## Record of band gaps for crystals of three elements

Runs in the unnamed plane-wave code with HSE03 gave the band gaps of the 14 crystals of three elements listed in the table. Before these runs, the structures had been relaxed using rVV10. The mean atomic mass in the table was not calculated in these runs. It follows from the formula.

| crystal | structure | band gap (eV) | mean atomic mass (u) |
|---|---|---|---|
| CrMo3O12 | Pm | 2.014 | 33 |
| WMo3O12 | Pm | 2.381 | 41 |
| TiMoS4 | C2/m | 0.000 | 45 |
| Ga2PN | P-6m2 | 0.000 | 46 |
| CrSBr | Pmmn | 1.522 | 55 |
| GaSBr | Pmmn | 2.102 | 61 |
| PbZrO3 | P4mm | 3.073 | 69 |
| SnPbO3 | P4mm | 1.980 | 75 |
| HfPbCl6 | Pmma | 0.000 | 75 |
| ZnPbO2 | P4mm | 2.526 | 76 |
| TiCoTe4 | P2/m | 0.000 | 103 |
| PtSnSe4 | P-3m1 | 0.000 | 105 |
| WTeSe | P-3m1 | 0.947 | 130 |
| Bi2TeSe2 | R-3m | 0.870 | 141 |

Across these crystals, the band gap showed no clear dependence on the mean atomic mass. Similar mean atomic mass did not mean similar band gap here. For HfPbCl6 and ZnPbO2 the mean atomic mass was 75 u and 76 u, while the band gap was 0.000 eV and 2.526 eV. The mean band gap was 2.395 eV among the 5 crystals that contain oxygen and 0.605 eV among the rest.